# Memo on density of states near the Fermi level and maximum shift of a host atom of sulfur vacancies

For 15 sulfur vacancies I calculated the density of states near the Fermi level and maximum shift of a host atom with r2SCAN+D3(BJ) in the unnamed code. The results are in the table that follows.

| crystal | crystal structure | defect | DOS within 0.4 eV of the Fermi level (states/eV per atom) | max. shift of a host atom (Å) |
|---|---|---|---|---|
| HfNb2SnS8 | P3m1 | S vacancy (site 8 of 8), cell of 47 atoms | 0.334 | 0.76 |
| Pt3SnSe6S2 | P3m1 | S vacancy (next to 3 Sn), cell of 35 atoms | 0.106 | 0.66 |
| Ta3NbSeS7 | P3m1 | S vacancy (site 6 of 7), cell of 35 atoms | 0.553 | 0.63 |
| Ta2W2TeS7 | P3m1 | S vacancy (site 5 of 7), cell of 35 atoms | 0.293 | 0.55 |
| TiTaMo2S8 | Pmm2 | S vacancy (next to 2 Mo and 1 Ti), cell of 23 atoms | 0.391 | 0.49 |
| Nb2Sn2SeS7 | P3m1 | S vacancy (site 6 of 7), cell of 35 atoms | 0.303 | 0.41 |
| TaWMoS6 | P3m1 | S vacancy (site 1 of 6), cell of 35 atoms | 0.141 | 0.33 |
| Ta2PdSe3S3 | Cm | S vacancy (site 3 of 3), cell of 26 atoms | 0.169 | 0.30 |
| NbW3S8 | Pmm2 | S vacancy (site 3 of 4), cell of 23 atoms | 0.201 | 0.14 |
| Sc3S2 | R-3m | S vacancy, cell of 34 atoms | 0.767 | 0.09 |
| ReMo3TeS7 | P3m1 | S vacancy (site 6 of 7), cell of 35 atoms | 0.243 | 0.08 |
| TaWSeS3 | P3m1 | S vacancy (site 2 of 6), cell of 35 atoms | 0.363 | 0.07 |
| TaMo3S8 | Pmm2 | S vacancy (site 1 of 4), cell of 23 atoms | 0.288 | 0.05 |
| Hf2TaSnS8 | P3m1 | S vacancy (site 7 of 8), cell of 47 atoms | 0.276 | 0.04 |
| NbWMo2S8 | Cm | S vacancy (site 3 of 8), cell of 23 atoms | 0.273 | 0.04 |

With values of 0.293 states/eV per atom and 0.288 states/eV per atom, the S vacancy in Ta2W2TeS7 and the S vacancy in TaMo3S8 are almost equal in density of states near the Fermi level, yet their maximum shift of a host atom differs clearly: 0.55 Å against 0.05 Å. Within this table, the maximum shift of a host atom does not follow the density of states near the Fermi level in either direction.